Crystals that contain nitrogen: density of states near the Fermi level, Fermi velocity and maximum atomic spin moment

Listed: density of states near the Fermi level, Fermi velocity and maximum atomic spin moment of 8 crystals that contain nitrogen, computed with r2SCAN in VASP. A separate PBE relaxation preceded these calculations.

| crystal | structure | DOS within 0.2 eV of the Fermi level (states/eV per atom) | mean Fermi velocity (×10⁵ m/s) | max. spin moment of an atom (μB) |
|---|---|---|---|---|
| VCdN2 | R-3m | 0.25 | 2.227 | 1.05 |
| ZrCrCN | R3m | 0.25 | 4.081 | 2.73 |
| HfCrN2 | P4/mmm | 0.31 | 6.055 | 3.07 |
| ZrCrN2 | P-6m2 | 0.33 | 4.733 | 3.19 |
| VCoN2 | R-3m | 0.34 | 2.207 | 1.37 |
| TaCrN2 | Imm2 | 0.34 | 2.422 | 1.44 |
| EuSnPN | P3m1 | 0.80 | 1.731 | 6.32 |
| Co2IN | P3m1 | 0.90 | 1.692 | 2.29 |

- Where the Fermi velocity is higher, the density of states near the Fermi level is usually lower.
- Compare ZrCrN2 (Fermi velocity 4.733 ×10⁵ m/s, density of states near the Fermi level 0.33 states/eV per atom) with VCdN2 (Fermi velocity 2.227 ×10⁵ m/s, density of states near the Fermi level 0.25 states/eV per atom). ZrCrN2 has the higher Fermi velocity, yet the higher density of states near the Fermi level.
- The mean density of states near the Fermi level is 0.31 states/eV per atom for the 4 crystals that contain chromium and 0.57 states/eV per atom for all others.